## Crystals of space group Cmmm that contain oxygen: Debye temperature and mean nearest-neighbour distance

We report the Debye temperature and mean nearest-neighbour distance of 19 crystals of space group Cmmm that contain oxygen, calculated at the MACE-MPA-0 level with MACE 0.3.16.

```
crystal	elastic Debye temperature (K)	mean nearest-neighbour distance (Å)
ZrSiO4	745	1.856
SnSiO4	727	1.853
ScAsO4	667	1.895
MgAs2O6	665	1.836
SiGeSn2O8	659	1.880
HfSiO4	642	1.848
Ru3O8	614	1.903
Zr3GeO8	572	2.013
CaZr2PbO6	481	2.208
NaSrTa2O6	476	2.158
TiIrO4	460	1.998
TiNbIr2O8	453	2.017
TaMoO4	446	2.024
TaRuO4	406	2.014
Hf3WO8	404	2.093
HfTaO4	377	2.058
NaLiBi2O6	364	2.196
TaSeO	343	2.239
CaZnO2	277	2.070
```

In general, Debye temperature falls as mean nearest-neighbour distance rises in this set. An exception is CaZr2PbO6, whose mean nearest-neighbour distance of 2.208 Å exceeds that of TaRuO4 (2.014 Å), yet whose Debye temperature (481 K) is higher than that of TaRuO4 (406 K). The trend is also broken by ZrSiO4, whose mean nearest-neighbour distance (1.856 Å) is larger than that of MgAs2O6 (1.836 Å) but whose Debye temperature (745 K) is higher than the 665 K found for MgAs2O6. Across the set, mean nearest-neighbour distance spans 1.836 Å (MgAs2O6) to 2.239 Å (TaSeO).